## Crystals that contain phosphorus and their band gap, effective hole mass and effective electron mass

The table lists the band gap, effective hole mass and effective electron mass of 6 crystals that contain phosphorus, as calculated with rev-vdW-DF2 in CP2K 2026.2. Relaxation of the crystal structures had been carried out with PBE+D3(BJ) before these calculations.

| crystal | band gap (eV) | hole mass (mₑ) | electron mass (mₑ) |
|---|---|---|---|
| AsPO4 (Pnma) | 4.6 | 3.003 | 1.20 |
| Al2PBrCl2 (P2/m) | 1.9 | 1.229 | 0.54 |
| Lu2PBrCl2 (P2/m) | 1.7 | 2.219 | 0.82 |
| Pd3P2S8 (P-3m1) | 1.4 | 1.199 | 1.04 |
| Zn2PI (R3m) | 0.8 | 0.216 | 0.15 |
| AlB7P8 (P-6m2) | 0.6 | 0.463 | 0.38 |

Values of effective hole mass extend from 0.216 mₑ, calculated for Zn2PI, up to 3.003 mₑ, calculated for AsPO4. A larger effective hole mass is in general accompanied by a larger band gap. One departure is seen for Lu2PBrCl2, whose effective hole mass of 2.219 mₑ is larger than the 1.229 mₑ of Al2PBrCl2, while its band gap of 1.7 eV is smaller than the 1.9 eV of Al2PBrCl2.